Point defects in crystals that contain yttrium compared by distance to the site's neighbours and maximum gap near the Fermi level

Below are the distance to the site's neighbours and maximum gap near the Fermi level of 7 point defects in crystals that contain yttrium, all calculated in GPAW 26.7.0 at the PBEsol level.

```
crystal   crystal structure                      defect  mean distance to neighbours (Å)  max. gap near the Fermi level (eV)
YPtSb          half-Heusler                      25% Ge                           2.7775                               0.452
LiYSe2                 R-3m                    14.3% Zr                           2.7211                               1.172
YInSe2S                   –             14.3% Ca, sheet                           2.6634                               1.555
NaLiY2S4               C2/m                      25% Hf                           2.5823                               1.679
YAlO3                  R-3c                      25% Cd                           2.1885                               4.246
Y2Si2O7                C2/m                      25% Al                           1.7627                               4.742
YPO4               I4_1/amd  As-doped, cell of 36 atoms                           1.6980                               4.544
```

Where the distance to the site's neighbours is larger, the maximum gap near the Fermi level tends to be smaller. Compare Y2Si2O7 with 25% Al and As-doped YPO4: the distance to the site's neighbours is 1.7627 Å against 1.6980 Å, so larger for Y2Si2O7 with 25% Al, but the maximum gap near the Fermi level of Y2Si2O7 with 25% Al, 4.742 eV, is larger than the 4.544 eV of As-doped YPO4. Y2Si2O7 with 25% Al has the largest maximum gap near the Fermi level in the table, 4.742 eV, and YPtSb with 25% Ge the smallest, 0.452 eV. The 3 crystals that contain oxygen average 4.511 eV in maximum gap near the Fermi level, the others 1.214 eV.